Calculated formation energy, density of states near the Fermi level and volume per atom of crystals of space group R-3m

This table gives formation energy, density of states near the Fermi level and volume per atom for 10 crystals of space group R-3m. The values are not measured. They were calculated with PBE, using CP2K 2026.2.

| crystal | formation energy (eV/atom) | DOS within 0.2 eV of the Fermi level (states/eV per atom) | volume per atom (Å³) |
|---|---|---|---|
| ZnSn3S4 | −0.402 | 0.035 | 23.089 |
| Hf4C3N | −1.338 | 0.136 | 12.166 |
| Zr4C3N | −1.196 | 0.162 | 12.796 |
| Ti4C3N | −1.154 | 0.209 | 10.005 |
| Cd3Pb | 0.039 | 0.376 | 26.047 |
| TaW4 | −0.077 | 0.396 | 16.350 |
| In3Pb2Se2 | −0.024 | 0.592 | 29.096 |
| Ti2C | −0.700 | 0.635 | 13.279 |
| Nb4Se3 | −0.225 | 0.836 | 18.933 |
| Ir4SiGe | −0.149 | 0.898 | 15.598 |

The volume per atom and the formation energy tend to rise together: a larger volume per atom usually goes with a higher formation energy. ZnSn3S4 and TaW4 do not follow this tendency. ZnSn3S4 has the larger volume per atom (23.089 Å³ against 16.350 Å³), but its formation energy is lower (−0.402 eV/atom against −0.077 eV/atom). The series Ti4C3N 10.005 Å³, Zr4C3N 12.796 Å³, Hf4C3N 12.166 Å³ differs in one element only, which moves down a group of the periodic table. Along the series the volume per atom goes up at some steps and down at others.